The table gives calculated values for 11 crystals that contain oxygen. It shows the minimum optical phonon frequency, volume per atom and maximum zone-centre phonon frequency without LO shift. We used MACE-MPA-0+D3(BJ) in MACE for all of them.

```
crystal             min. optical phonon at Γ (cm⁻¹)  volume per atom (Å³)  max. phonon at Γ, no LO shift (cm⁻¹)
Ca2SnPbO6 (Fm-3m)                            -252.8                14.154                                 818.1
SnSiO4 (P-3m1)                               -239.1                22.085                                1099.0
Li3SbO4 (P-43m)                              -133.3                19.029                                 765.6
InAgP2O6 (C2)                                 -57.0                13.866                                 966.6
ZnCdSn2O4 (Imm2)                              -35.9                16.967                                 529.7
ScTaPb2O6 (P2_1/c)                            -27.5                13.512                                 781.0
Zn2Ga2CdO6 (R3m)                               37.2                12.027                                 599.0
La2YScO6 (P3m1)                                45.8                14.145                                 586.7
Sc4ZrHfO10 (Amm2)                             102.6                13.630                                 726.9
Li3AlGa2O6 (C2/m)                             155.9                 8.556                                 613.8
YAl3O6 (R3)                                   162.0                 9.688                                 759.3
```

The volume per atom is largest for SnSiO4, at 22.085 Å³. It is smallest for Li3AlGa2O6, at 8.556 Å³. There is a trend in the table. Crystals with a larger volume per atom tend to have a lower minimum optical phonon frequency. Li3SbO4 does not fit the trend when compared with Ca2SnPbO6. It has the larger volume per atom of the two (19.029 Å³ and 14.154 Å³). However, its minimum optical phonon frequency is higher (-133.3 cm⁻¹ and -252.8 cm⁻¹). 3 crystals in the table contain tin. Their mean volume per atom is 17.735 Å³. The other crystals have a mean volume per atom of 13.057 Å³. We write imaginary phonon frequencies as negative numbers in the table. Such a frequency means that the structure is not stable in this form.